Here we have calculated the mean nearest-neighbour distance and density for 15 crystals of space group C2/c that contain oxygen, using rigid-ion Morse as the method and LAMMPS as the program, and collected the results in a table. The mean atomic mass is listed only for comparison, since it can be found from the formula without any calculation.

\begin{tabular}{lrrr}
\hline
crystal & mean atomic mass (u) & mean nearest-neighbour distance (Å) & density (g/cm³) \\
\hline
MgGeO3 & 28.99 & 1.7785 & 4.1 \\
LiAlSi2O6 & 18.61 & 1.6562 & 3.2 \\
CaNiSi2O6 & 25.09 & 1.7091 & 3.7 \\
SrZnSi2O6 & 30.52 & 1.7252 & 4.3 \\
ZrSi2O6 & 27.04 & 1.6491 & 3.6 \\
Si2GeO6 & 24.98 & 1.6246 & 3.8 \\
Ge2SnO6 & 40.00 & 1.7434 & 4.9 \\
TiSi2O6 & 22.23 & 1.6313 & 3.2 \\
Al2Ge2O7 & 28.29 & 1.7096 & 4.1 \\
Al2SiO5 & 20.26 & 1.7741 & 4.0 \\
SiGeO4 & 27.45 & 1.6397 & 3.0 \\
CaGeSnO5 & 38.93 & 1.8564 & 4.9 \\
CaMgSi2O6 & 21.65 & 1.7108 & 3.2 \\
Ba2MnO3 & 62.93 & 2.2613 & 5.7 \\
CaTiSiO5 & 24.50 & 1.7557 & 3.5 \\
\hline
\end{tabular}

Reading down the column, we find that the density is highest for Ba2MnO3, at 5.7 g/cm³, and lowest for SiGeO4, at 3.0 g/cm³. There is a clear trend between the mean atomic mass and the density. On the whole, the crystals with a higher mean atomic mass also show a higher density.

Not every pair follows the trend, however. SiGeO4 has a higher mean atomic mass than Al2SiO5, with 27.45 u compared with 20.26 u, but its density of 3.0 g/cm³ is lower than the 4.0 g/cm³ of Al2SiO5. Why is SiGeO4 less dense than Al2SiO5 even though its atoms are heavier? Density is the mean atomic mass divided by the volume per atom, and each atom of SiGeO4 occupies 15.40 Å³, against 8.49 Å³ in Al2SiO5. The larger volume per atom accounts for the lower density.